Calculated mean nearest-neighbour distance and work function for 12 films with (0001) faces follow. Method: AM05, program: SIESTA.

| crystal | crystal structure | film | mean nearest-neighbour distance (Å) | work function (eV) |
|---|---|---|---|---|
| Al3Ni2(0001) | R-3m | 9.9 Å | 2.4900 | 4.071 |
| La(0001) | P6_3/mmc | 15.2 Å | 3.5939 | 2.293 |
| LiCu2Hg(0001) | – | 7 Å, Cu at the surface | 2.5329 | 3.422 |
| Li2Mn(0001) | – | 15 Å, Mn at the surface | 2.8815 | 3.419 |
| LiZn2Hg(0001) | – | 7 Å, Zn at the surface | 2.7264 | 2.946 |
| LiAu2Hg(0001) | – | 7 Å, Au at the surface | 2.7839 | 4.172 |
| Mg2PtSn(0001) | P6_3/mmc | 12.6 Å | 2.7235 | 2.103 |
| Cu6SnSb(0001) | – | 8 Å, Sb at the surface | 2.5871 | 4.317 |
| NaBi3(0001) | P6_3/mmc | 5.6 Å | 3.3648 | 3.399 |
| Ti2O3(0001) | R-3c | 9.3 Å | 1.9282 | 2.485 |
| Zr3Al(0001) | P6_3/mmc | 5.0 Å | 2.9060 | 3.569 |
| LiHg3(0001) | – | 7 Å, Hg at the surface | 2.9195 | 2.834 |

In this set, mean nearest-neighbour distance does not follow work function in any clear way. Of all entries, Cu6SnSb(0001) shows the largest work function (4.317 eV) and Mg2PtSn(0001) the smallest (2.103 eV). Compare LiCu2Hg(0001) and NaBi3(0001): work function nearly equal at 3.422 eV and 3.399 eV, mean nearest-neighbour distance well apart at 2.5329 Å and 3.3648 Å.